Fermi velocity and maximum atomic spin moment of crystals that contain manganese

We calculated the Fermi velocity and maximum atomic spin moment of 6 crystals that contain manganese with WC in GPAW 26.7.0. The results are collected in the table below. The structures used here are not relaxed with the same method. They were relaxed earlier with PBE. The column with the mean atomic mass was not calculated. It is obtained from the formula of each crystal.

<table>
<tr><th>crystal</th><th>structure</th><th>mean atomic mass (u)</th><th>mean Fermi velocity (×10⁵ m/s)</th><th>max. spin moment of an atom (μB)</th></tr>
<tr><td>MnCu3</td><td>P4/mmm</td><td>61.4</td><td>4.921</td><td>3.3</td></tr>
<tr><td>Mn2CoNi</td><td>P4/mmm</td><td>56.9</td><td>2.529</td><td>3.2</td></tr>
<tr><td>MnMoN2</td><td>P-6m2</td><td>44.7</td><td>1.898</td><td>2.6</td></tr>
<tr><td>Mn2AlGa</td><td>Pmmm</td><td>51.6</td><td>4.318</td><td>2.4</td></tr>
<tr><td>MnCo2Ni</td><td>P4mm</td><td>57.9</td><td>2.012</td><td>1.7</td></tr>
<tr><td>Mn3Al</td><td>Fm-3m</td><td>47.9</td><td>1.598</td><td>0.9</td></tr>
</table>

As a rule of thumb for this table, the larger the maximum atomic spin moment, the higher the Fermi velocity. Not every pair of crystals follows it. Mn2CoNi and Mn2AlGa do not follow this tendency. Mn2CoNi has the larger maximum atomic spin moment (3.2 μB against 2.4 μB), but its Fermi velocity is lower (2.529 ×10⁵ m/s against 4.318 ×10⁵ m/s).